This table covers 10 films that contain sulfur. Its columns show the ionisation energy, electron affinity and band gap. Each value is the result of a calculation with HSE06, done in VASP. The structures themselves were not relaxed here. That was done before, with PBEsol.

| crystal | crystal structure | film | ionisation energy (eV) | electron affinity (eV) | band gap (eV) |
|---|---|---|---|---|---|
| Ca6Zn4S5F10(11-20) | – | 10 Å, Zn at the surface | 7.147 | 3.33 | 3.82 |
| AlAgS2(110) | I-42d | 4.0 Å | 7.014 | 3.23 | 3.79 |
| ZnBe3Se2S2(11-20) | R3m | 9.0 Å | 6.369 | 3.39 | 2.98 |
| Cd2SeS(11-20) | P3m1 | 10.5 Å | 6.460 | 3.94 | 2.52 |
| Mg3Te2S(11-20) | P-3m1 | 4.0 Å | 5.594 | 3.15 | 2.45 |
| Pb2SeS(100) | Pmn2_1 | 8.6 Å | 4.873 | 3.29 | 1.58 |
| NiS(101) | P4_2/mmc | 8.5 Å | 6.141 | 4.68 | 1.46 |
| Pb4TeSe2S(110) | P4mm | 9.2 Å | 4.598 | 3.61 | 0.99 |
| Cu2SnS3(010) | Cc | 5.7 Å | 5.575 | 4.81 | 0.77 |
| PbS(110) | rock salt | 18.8 Å | 4.475 | 3.96 | 0.52 |

As a rule, the band gap goes up with the ionisation energy. It is a tendency, not a law. Cd2SeS(11-20) and ZnBe3Se2S2(11-20) go against the trend. The ionisation energy is 6.460 eV for Cd2SeS(11-20) and 6.369 eV for ZnBe3Se2S2(11-20). But the band gap is 2.52 eV for Cd2SeS(11-20) and 2.98 eV for ZnBe3Se2S2(11-20), so it is smaller for Cd2SeS(11-20). Group the crystals by whether they contain lead. The 3 that do have a mean band gap of 1.03 eV. The others have 2.54 eV.